### Calculated formation energy and lattice parameter c of crystals of space group P4/mcc that contain phosphorus

For 12 crystals of space group P4/mcc that contain phosphorus, the formation energy and lattice parameter c given below were obtained from PBE calculations carried out in VASP.

```
crystal  formation energy (eV/atom)  c (Å)
Cr4NiP                       -0.069  4.633
V4CoP                        -0.387  4.712
CoW4P                        -0.114  4.924
NiMo4P                       -0.191  4.968
Ta4CoP                       -0.474  4.981
Ta4MnP                       -0.352  5.071
Nb4FeP                       -0.388  5.115
Zr4NiP                       -0.675  5.306
Hf4CoP                       -0.629  5.344
Zr4CoP                       -0.639  5.416
Hf4FeP                       -0.556  5.484
Lu4NiP                       -0.595  6.150
```

Among these crystals, Lu4NiP has the largest lattice parameter c (6.150 Å) and Cr4NiP the smallest lattice parameter c (4.633 Å). A higher formation energy is, for most entries, accompanied by a smaller lattice parameter c. Compared with Zr4NiP, Hf4FeP combines a higher formation energy (-0.556 eV/atom versus -0.675 eV/atom) with a larger lattice parameter c (5.484 Å versus 5.306 Å), contrary to the tendency stated above.